The table below lists the maximum gap near the Fermi level and substitution energy of 14 point defects in crystals that contain tellurium, all calculated with r2SCAN+rVV10 in VASP 6.6.1.

| crystal | crystal structure | defect | max. gap near the Fermi level (eV) | substitution energy (eV) |
|---|---|---|---|---|
| GeAs2Te4 | R-3m | I-doped, cell of 28 atoms | 0.38 | 0.14 |
| WMo3Te5S3 | Cm | Cl-doped, cell of 24 atoms | 0.34 | 1.03 |
| MoTe2 | P6_3/mmc | Hf-doped, cell of 24 atoms | 0.30 | −0.69 |
| BiSb5Te6Se3 | Cm | Zn-doped, cell of 30 atoms | 0.47 | 0.05 |
| Bi3SbTe6 | R3m | Ge-doped, cell of 40 atoms | 0.51 | 0.83 |
| PbSb2Te4 | R-3m | Cl-doped, cell of 28 atoms | 0.52 | −0.13 |
| SnTeSe | – | Fe-doped, sheet, cell of 24 atoms | 0.24 | 1.08 |
| WMoTe4 | P-6m2 | I-doped, cell of 24 atoms | 0.63 | 0.82 |
| Bi3SbTe5Se | Cm | Ge-doped, cell of 40 atoms | 0.47 | 0.55 |
| Ge4SnTe4Se | R3m | P-doped, cell of 30 atoms | 0.46 | 0.56 |
| GeSb4Te6S | P-3m1 | Hg-doped, cell of 48 atoms | 0.41 | 0.40 |
| WMo2Te4Se2 | P-6m2 | V-doped, cell of 36 atoms | 0.43 | −0.66 |
| WTe2 | P6_3/mmc | Sn-doped, cell of 24 atoms | 0.38 | 2.38 |
| Ge2Sb4Te7Se | Cm | Bi-doped, cell of 28 atoms | 0.32 | −0.28 |

The largest maximum gap near the Fermi level in this table is that of I-doped WMoTe4, 0.63 eV, while the smallest is that of Fe-doped SnTeSe, 0.24 eV. Knowing the maximum gap near the Fermi level of a crystal in this table tells us little about its substitution energy.